We calculated the change in volume per atom and distance to the site's neighbours of 15 point defects in crystals that contain silicon with GFN1-xTB in tblite 0.8.0, and the table summarizes the results.

```
crystal	crystal structure	defect	change in volume (%)	mean distance to neighbours (Å)
SiGe5Sn2	P3m1	B-doped, cell of 32 atoms	-3.57	2.254
Si3Ge5Sn2	R3m	5% C	-3.48	2.120
Si2GeSn	P-4m2	25% Al	-2.72	2.527
Si4Ge5Sn	R3m	B-doped, cell of 30 atoms	-2.70	2.238
SiC7	P-42m	H-doped, +0.8% biaxial strain in the (001) plane, cell of 32 atoms	-1.33	1.711
Si4Ge7Sn	Cm	25% P	-1.22	2.474
Si5GeSn2	R3m	P-doped, cell of 48 atoms	-0.52	2.480
Si3Ge7	R3m	P-doped, cell of 40 atoms	-0.41	2.506
SiSn	P-6m2	5.56% Pb	0.10	2.727
Si7Sn	R3	12.5% Al	0.38	2.607
SiGe7	R3m	Al-doped, cell of 32 atoms	0.70	2.503
Si5Sn3	R3m	16.7% Sb, +1.6% biaxial strain in the (0001) plane	0.72	2.710
Si3Ge3Sn2	Cm	Bi-doped, cell of 32 atoms	0.75	2.703
Si3Ge2C	P3m1	8.33% Ga, +2.25% biaxial strain in the (0001) plane	0.88	2.514
SiGe	P-3m1	16.7% Pb	5.51	2.713
```

The change in volume per atom and the distance to the site's neighbours tend to go together in this table: a larger change in volume per atom usually comes with a larger distance to the site's neighbours. Si3Ge2C with 8.33% Ga and SiSn with 5.56% Pb go against this trend. Si3Ge2C with 8.33% Ga has the larger change in volume per atom of the two (0.88 % against 0.10 %), yet its distance to the site's neighbours (2.514 Å) is smaller than that of SiSn with 5.56% Pb (2.727 Å). Looking at the change in volume per atom column, the largest value is 5.51 % for SiGe with 16.7% Pb and the smallest is -3.57 % for B-doped SiGe5Sn2. If we separate out the 10 crystals that contain tin, their mean change in volume per atom comes to -1.23 %, against 1.07 % for the rest.